Outward shift of the neighbours, maximum shift of a host atom, maximum gap near the Fermi level and defect formation energy of antimony vacancies in crystals that contain antimony

For 13 antimony vacancies in crystals that contain antimony I computed outward shift of the neighbours, maximum shift of a host atom, maximum gap near the Fermi level and defect formation energy at the PBE level in VASP. The table gives the values.

| crystal | crystal structure | defect | mean outward shift of neighbours (Å) | max. shift of a host atom (Å) | max. gap near the Fermi level (eV) | defect formation energy (eV) |
|---|---|---|---|---|---|---|
| Sb2TeSe2 | – | Sb vacancy (next to 6 Se), sheet, cell of 34 atoms | 0.089 | 0.2 | 0.958 | 1.714 |
| Sb4Te5Se | Cm | Sb vacancy (site 2 of 4), cell of 29 atoms | 0.086 | 0.3 | 0.477 | 1.532 |
| PbSb2O6 | P-31m | Sb vacancy, cell of 26 atoms | 0.209 | 0.3 | 1.385 | 11.718 |
| Al4SbAs3 | P-43m | Sb vacancy, cell of 31 atoms | -0.336 | 0.3 | 0.803 | 3.414 |
| Ag3SbS3 | R3c | Sb vacancy, cell of 27 atoms | -0.038 | 0.4 | 1.177 | 2.937 |
| Al2SbP | P-4m2 | Sb vacancy, cell of 31 atoms | -0.430 | 0.6 | 0.504 | 2.302 |
| AlGaSbP | Pmm2 | Sb vacancy, cell of 31 atoms | -0.447 | 0.7 | 0.251 | 2.019 |
| SbP | – | Sb vacancy, sheet, cell of 31 atoms | 0.085 | 0.7 | 0.216 | 0.768 |
| KNaSb2O6 | R3 | Sb vacancy (site 1 of 2), cell of 29 atoms | 0.232 | 0.7 | 1.378 | 12.214 |
| Sb4Te3S3 | – | Sb vacancy (next to 4 S and 2 Te), sheet, cell of 19 atoms | 0.045 | 0.7 | 0.533 | 1.688 |
| Al2SbAs | Cm | Sb vacancy (site 1 of 2), cell of 31 atoms | -0.214 | 0.7 | 0.574 | 3.211 |
| AlGa3InSb5 | Imm2 | Sb vacancy (site 3 of 5), cell of 29 atoms | -0.041 | 0.9 | 0.246 | 2.838 |
| Bi2Sb2Te3Se3 | – | Sb vacancy (next to 1 Se and 5 Te), sheet, cell of 19 atoms | -0.051 | 1.3 | 0.661 | 1.595 |

The largest value of maximum gap near the Fermi level in this set, 1.385 eV, is that of the Sb vacancy in PbSb2O6. The smallest, 0.216 eV, is that of the Sb vacancy in SbP. As a rule, the defect formation energy is higher where the maximum gap near the Fermi level is larger, though not in every case.

The Sb vacancy in Bi2Sb2Te3Se3 and the Sb vacancy in AlGa3InSb5 are an exception. The Sb vacancy in Bi2Sb2Te3Se3 has the larger maximum gap near the Fermi level (0.661 eV against 0.246 eV). Yet its defect formation energy is lower, at 1.595 eV against 2.838 eV. Averaged over the 3 crystals that contain phosphorus, the maximum gap near the Fermi level is 0.324 eV, against 0.819 eV for the remaining ones. All defects are taken as neutral. Their energies refer to atoms exchanged with the pure elements.